Computed density of states near the Fermi level and Poisson's ratio for a set of crystals of two elements

We calculate the density of states near the Fermi level and Poisson's ratio of 11 crystals of two elements with r2SCAN+rVV10, using the unnamed code, and collect the results in the table below.

| crystal | DOS within 0.2 eV of the Fermi level (states/eV per atom) | Poisson's ratio |
|---|---|---|
| LaPd5 (P6/mmm) | 0.8 | 0.3494 |
| FeIr3 (Cu3Au type) | 0.8 | 0.2802 |
| Ge3Pb (P-4m2) | 0.1 | 0.2601 |
| NbCo2 (cubic Laves) | 1.5 | 0.2823 |
| TaSe2 (P6_3/mmc) | 0.8 | 0.2671 |
| CaPd5 (P6/mmm) | 0.8 | 0.3144 |
| FeCo3 (Cu3Au type) | 0.6 | 0.3454 |
| AlRh (CsCl type) | 0.2 | 0.2871 |
| AlRu (CsCl type) | 0.7 | 0.2724 |
| TaSe2 (CdI2 type) | 0.5 | 0.2159 |
| Mg3Cd (Cu3Au type) | 0.4 | 0.3234 |

If you sort by Poisson's ratio, the densities of states near the Fermi level come out with no clear pattern. The Poisson's ratio is 0.2823 for NbCo2 and 0.2871 for AlRh, almost equal. The density of states near the Fermi level, however, is 1.5 states/eV per atom for NbCo2 and 0.2 states/eV per atom for AlRh.